# Minimum direct gap and effective hole mass in a set of crystals of space group P3m1

For 6 crystals of space group P3m1, the table gives the minimum direct gap and effective hole mass. These values come from calculations with PBEsol+U, carried out in VASP 6.6.1. The mean atomic mass is not a calculated result. It follows directly from the formula.

\begin{tabular}{lrrr}
\hline
crystal & minimum direct gap (eV) & hole mass (mₑ) & mean atomic mass (u) \\
\hline
ZnSiN2 & 1.1 & 0.720 & 30 \\
Mg3Zn3SeS5 & 2.1 & 0.450 & 42 \\
Zn5PbS6 & 1.0 & 0.598 & 61 \\
MgCd3Se2S2 & 1.0 & 0.351 & 73 \\
Mg2ZnCdTe4 & 1.2 & 0.311 & 92 \\
Pb2SeS & 1.1 & 0.239 & 131 \\
\hline
\end{tabular}

The minimum direct gap and the effective hole mass do not appear to be connected in any evident way here. The mean minimum direct gap is 1.4 eV for the 3 crystals that contain magnesium and 1.1 eV for all the others.